Survey of crystals that contain hafnium: densities of states near the Fermi level

This table gives calculated densities of states near the Fermi level for 11 crystals that contain hafnium. The method is PW91, and the program is Quantum ESPRESSO 7.5. The crystal structures had been relaxed with PBE before these calculations. Unlike the other columns, the mean atomic mass comes from the chemical formula, not from the calculations.

| crystal | DOS within 0.2 eV of the Fermi level (states/eV per atom) | mean atomic mass (u) |
|---|---|---|
| Hf5C2N3 (R-3m) | 0.23 | 95.85 |
| Hf2CN (R-3m) | 0.23 | 95.75 |
| HfN (rock salt) | 0.31 | 96.25 |
| Zr2Hf2NbN5 (I4/mmm) | 0.31 | 70.24 |
| Hf3N2 (R-3m) | 0.31 | 112.70 |
| HfSi2 (P6_422) | 0.36 | 78.22 |
| HfTi2N3 (I4/mmm) | 0.38 | 52.71 |
| ZrHfTaNb2N5 (Imm2) | 0.39 | 70.65 |
| HfMoCN (R3m) | 0.40 | 75.11 |
| HfPd5 (F-43m) | 0.71 | 118.43 |
| ScHf3 (P6_3/mmc) | 0.74 | 145.11 |

Knowing the density of states near the Fermi level of a crystal here says little about its mean atomic mass. The 8 crystals that contain nitrogen have a mean density of states near the Fermi level of 0.32 states/eV per atom, the others one of 0.60 states/eV per atom.